This table brings together 8 films with (0001) faces and their net spin moment per atom, work function and density of states near the Fermi level. The numbers come from PBE calculations run in GPAW.

| crystal | crystal structure | film | net moment per atom (μB) | work function (eV) | DOS within 0.2 eV of the Fermi level (states/eV per atom) |
|---|---|---|---|---|---|
| V2O3(0001) | R-3c | 7.2 Å | 0.7 | 3.28 | 0.552 |
| VAlBi(0001) | P3_112 | 7.2 Å | 0.7 | 4.07 | 0.832 |
| Co(0001) | hcp | 18.1 Å | 1.7 | 4.97 | 0.872 |
| CoCu2(0001) | P-3m1 | 6.3 Å | 0.5 | 4.90 | 1.094 |
| Al3Fe2(0001) | – | 12 Å, Fe at the surface | 1.0 | 4.81 | 1.119 |
| Fe2Ni(0001) | P-3m1 | 12.3 Å | 2.0 | 4.01 | 1.179 |
| Ti2Co(0001) | – | 14 Å, Co at the surface | 0.4 | 4.11 | 1.219 |
| Mn3Ge(0001) | P6_3/mmc | 4.2 Å | 1.7 | 4.61 | 1.257 |

For these crystals, the density of states near the Fermi level and the work function appear to vary independently of each other. If we split the table, the 3 crystals that contain cobalt come to a mean work function of 4.66 eV, against 4.16 eV for all others.